Listed here are 16 sheets that contain indium together with their mean nearest-neighbour distance, band gap and energy above the bulk, each value having been calculated at the r2SCAN+D3(BJ) level in VASP.

```
crystal             form  mean nearest-neighbour distance (Å)  band gap (eV)  energy above the bulk (J/m²)
In2BiAs         2 layers                                 2.85          0.000                         0.588
InSbTe2Se       2 layers                                 2.92          0.221                         0.356
In2Te3      single layer                                 2.92          0.000                         0.351
InSbTe2S    single layer                                 2.85          0.371                         0.348
In2BiSbTe6      2 layers                                 2.97          0.165                         0.330
InSbTe3     single layer                                 2.96          0.000                         0.329
InSbS           4 layers                                 2.62          1.447                         0.319
In2Te5      single layer                                 2.81          1.357                         0.296
Ga2In2SeS3      2 layers                                 2.39          1.946                         0.267
InS             3 layers                                 2.52          1.664                         0.265
In6TeSe2S3      2 layers                                 2.58          1.546                         0.259
Ga3InSe4    single layer                                 2.48          2.255                         0.258
GaIn5Se6    single layer                                 2.59          1.965                         0.254
GaIn5Se4S2  single layer                                 2.55          1.965                         0.254
In6Te2Se3S      2 layers                                 2.65          1.401                         0.225
In2SbI          2 layers                                 2.92          0.468                         0.221
```

As a rule, those crystals whose band gap is larger have a mean nearest-neighbour distance that is smaller. Not every pair follows the trend. InSbTe2Se, whose band gap is larger than that of In2BiAs (0.221 eV versus 0.000 eV), has a mean nearest-neighbour distance of 2.92 Å, which is larger than the 2.85 Å found for In2BiAs. Similarly, whereas GaIn5Se6 has a larger band gap than InS (1.965 eV and 1.664 eV respectively), the mean nearest-neighbour distance of GaIn5Se6 is larger than that of InS, with values of 2.59 Å and 2.52 Å.